## Point defects in crystals that contain tellurium: defect formation energy, outward shift of the neighbours and maximum shift of a host atom

For this report, the defect formation energy, outward shift of the neighbours and maximum shift of a host atom of 14 point defects in crystals that contain tellurium were calculated with PET-MAD-S 1.6+D3(BJ) using UPET, and the results are collected in the following table.

| crystal | crystal structure | defect | defect formation energy (eV) | mean outward shift of neighbours (Å) | max. shift of a host atom (Å) |
|---|---|---|---|---|---|
| YTeF | R-3m | F vacancy, cell of 23 atoms | 4.840 | −0.275 | 0.656 |
| Ga5In3Te3Se5 | P3m1 | Se vacancy (site 1 of 5), cell of 47 atoms | 3.595 | −0.101 | 0.836 |
| ZnTe | Imm2 | Te vacancy, −3% biaxial strain in the (110) plane, cell of 31 atoms | 3.589 | −0.173 | 0.885 |
| Ga4Te2SeS | P3m1 | Ga-on-Te antisite (site 1 of 2), cell of 32 atoms | 2.823 | −0.298 | 0.318 |
| Zn2BeTeS2 | Imm2 | Zn vacancy (next to 4 S), cell of 29 atoms | 2.802 | −0.057 | 0.135 |
| GaInTeSe | P3m1 | Ga vacancy (next to 1 Ga and 3 Se), cell of 31 atoms | 2.377 | −0.450 | 1.403 |
| ZnHg4Te5 | R3m | Te vacancy (site 4 of 5), cell of 29 atoms | 2.215 | −0.141 | 2.443 |
| Bi2Sb2Te5S | Cm | Sb vacancy (site 1 of 2), cell of 29 atoms | 2.012 | 0.045 | 0.205 |
| BiSb3Te5Se | R3m | Te vacancy (site 4 of 5), cell of 29 atoms | 1.897 | −0.183 | 0.321 |
| Sb2Te2Se | Cm | Se vacancy (site 2 of 3), cell of 29 atoms | 1.656 | −0.002 | 0.154 |
| BiSb3Te4Se2 | Pm | Te vacancy (next to 1 Bi and 5 Sb), cell of 29 atoms | 1.614 | −0.062 | 0.242 |
| Sb2TeSe2 | R-3m | Te vacancy, cell of 34 atoms | 1.357 | −0.031 | 0.271 |
| Sb2Te2S | P1 | Sb-on-S antisite (site 1 of 3), cell of 30 atoms | 0.516 | −0.040 | 0.238 |
| CuAgHgGeTe4 | I-4 | Ag vacancy, cell of 31 atoms | 0.314 | −0.243 | 0.265 |

The two ends of the range of maximum shift of a host atom are the Te vacancy in ZnHg4Te5, with the largest maximum shift of a host atom of 2.443 Å, and the Zn vacancy in Zn2BeTeS2, with the smallest maximum shift of a host atom of 0.135 Å. In most cases, the crystals with a larger outward shift of the neighbours are the ones whose maximum shift of a host atom is smaller, so the two properties tend to change in opposite directions. The Te vacancy in ZnHg4Te5 does not follow this trend, however: its outward shift of the neighbours is larger than that of the Ga-on-Te antisite in Ga4Te2SeS (−0.141 Å against −0.298 Å), yet its maximum shift of a host atom, 2.443 Å, is larger than the 0.318 Å of the Ga-on-Te antisite in Ga4Te2SeS. Taking only the 3 crystals that contain zinc, the mean maximum shift of a host atom is 1.154 Å, while for the remaining crystals it is 0.446 Å.